Calculations with MACE-MPA-0 in MACE yield the mean nearest-neighbour distances for 6 crystals of space group Im-3m that contain rhodium. These values make up the table. The mean atomic mass in the table comes from the chemical formula, not from the calculations.

| crystal | mean atomic mass (u) | mean nearest-neighbour distance (Å) |
|---|---|---|
| NiRh7 | 97 | 2.661 |
| Ta3NbRh12 | 117 | 2.760 |
| Al4RhRu3 | 64 | 2.603 |
| V7Rh | 57 | 2.595 |
| Ti3AlRh4 | 73 | 2.665 |
| TaNb3Rh12 | 106 | 2.764 |

On the whole, the crystals with the larger mean nearest-neighbour distance are also those with the higher mean atomic mass. Compare Ti3AlRh4 with NiRh7. The mean nearest-neighbour distance is 2.665 Å for Ti3AlRh4 and 2.661 Å for NiRh7. The mean atomic mass, however, is 73 u for Ti3AlRh4 and 97 u for NiRh7, so it is lower for Ti3AlRh4. The mean nearest-neighbour distance is largest for TaNb3Rh12 (2.764 Å). It is smallest for V7Rh (2.595 Å).